**Calculated change in volume per atom and distance to the site's neighbours of point defects in crystals that contain tungsten**

The following 14 point defects in crystals that contain tungsten are listed with their change in volume per atom and distance to the site's neighbours, as calculated with PET-MAD-S 1.6 in the program UPET 0.3.1.

| crystal | crystal structure | defect | change in volume (%) | mean distance to neighbours (Å) |
|---|---|---|---|---|
| WO3 | Im-3 | Mo-doped, cell of 32 atoms | 3.01 | 1.890 |
| WMoO6 | P4mm | Nb-doped, cell of 32 atoms | 0.86 | 1.920 |
| W3MoO12 | P4mm | Ta-doped, cell of 32 atoms | 0.95 | 1.922 |
| WSiC2 | R3m | 25% Ga | 3.03 | 2.005 |
| W2Si3C5 | P3m1 | 6.67% N | -0.65 | 2.009 |
| W3MoB8 | P3m1 | 12.5% O | 10.31 | 2.084 |
| Ti4WC5 | R-3m | 6.67% P | 2.95 | 2.339 |
| TaWC | P3m1 | Si-doped, cell of 27 atoms | 2.99 | 2.354 |
| W2B | I4/mcm | 25% C | -0.97 | 2.366 |
| WN | WC type | Cl-doped, cell of 36 atoms | 3.63 | 2.423 |
| W2MoSi4Ge2 | Fmm2 | V-doped, cell of 27 atoms | -0.74 | 2.603 |
| AlOs2W | Heusler | Pb-doped, cell of 32 atoms | 2.14 | 2.753 |
| Ti2W5 | Fmmm | 12.5% Zr | 1.07 | 2.793 |
| Ti2AlW2C3 | P3m1 | 16.7% Ge | -0.30 | 2.941 |

The distance to the site's neighbours ranges from 1.890 Å for Mo-doped WO3 to 2.941 Å for Ti2AlW2C3 with 16.7% Ge. In this table, the distance to the site's neighbours and the change in volume per atom show no clear relation to each other.